# Computed effective electron mass and band gap for crystals of four elements

For 8 crystals of four elements, the table gives the effective electron mass and band gap as calculated with rSCAN in VASP. The crystal structures had been relaxed beforehand with r2SCAN. Unlike the other columns, the mean atomic mass is fixed by the formula alone.

```
crystal     structure  mean atomic mass (u)  electron mass (mₑ)  band gap (eV)
ZrHfPb2O6        Pmm2                 78.01                0.33          2.636
Ca2TaBiO6        Amm2                 56.61                0.84          3.458
SrCaHf2O6      P4/mmm                 58.07                0.50          4.280
BaCaHf2O6       Fm-3m                 63.04                0.51          4.196
ScAl2In3N6         C2                 43.95                0.21          2.139
Si2SnPbO8          Pm                 42.51                0.32          1.272
Y2ScInO6           R3                 43.36                0.49          4.469
K2TaSbO6       P4/mmm                 47.69                0.25          1.247
```

Of the crystals listed, Y2ScInO6 has the largest band gap, at 4.469 eV, and K2TaSbO6 the smallest band gap, at 1.247 eV. Where the band gap is larger, the effective electron mass is mostly larger too. An exception is Y2ScInO6: its band gap is larger than that of Ca2TaBiO6 (4.469 eV against 3.458 eV), yet its effective electron mass is smaller (0.49 mₑ against 0.84 mₑ). Averaged over the 3 crystals that contain calcium, the band gap is 3.978 eV, against 2.353 eV for the rest.